Using SIESTA 5.4.2 at the PW91 level, the band gap and mean nearest-neighbour distance were obtained for 12 crystals that contain oxygen. They are listed below. The mean atomic mass column is obtained from the formula, not from the calculations.

```
crystal,structure,band gap (eV),mean atomic mass (u),mean nearest-neighbour distance (Å)
Ba3Hf2TiO9,P-3m1,2.56,64.1,2.21
Ba2TiTaO6,P4/mmm,0.00,59.9,2.19
SrLaNiO4,Cmcm,0.00,49.9,2.10
Sr2ScVO6,I4/m,1.36,36.7,2.07
SbO2,C2/c,1.80,51.3,2.06
MgZnAl4O8,F-43m,4.32,23.3,1.95
VInO4,Cmmm,0.53,38.3,1.93
ZrTiO4,I4_1/a,3.10,33.8,1.91
Al3GaO6,Cm,3.49,24.7,1.82
Si2GeSnO8,P1,2.74,31.3,1.71
SiO2,P1,6.26,20.0,1.64
CO2,C2,7.23,14.7,1.40
```

On the whole, the band gap is smaller where the mean atomic mass is higher. Compare Ba3Hf2TiO9 with SrLaNiO4: the mean atomic mass is 64.1 u and 49.9 u respectively, so Ba3Hf2TiO9 has the higher mean atomic mass, yet its band gap is larger (2.56 eV against 0.00 eV). Likewise, SbO2 and VInO4 do not follow the pattern. SbO2 has the higher mean atomic mass, 51.3 u against 38.3 u. Its band gap, however, is larger than the one obtained for VInO4: 1.80 eV compared with 0.53 eV.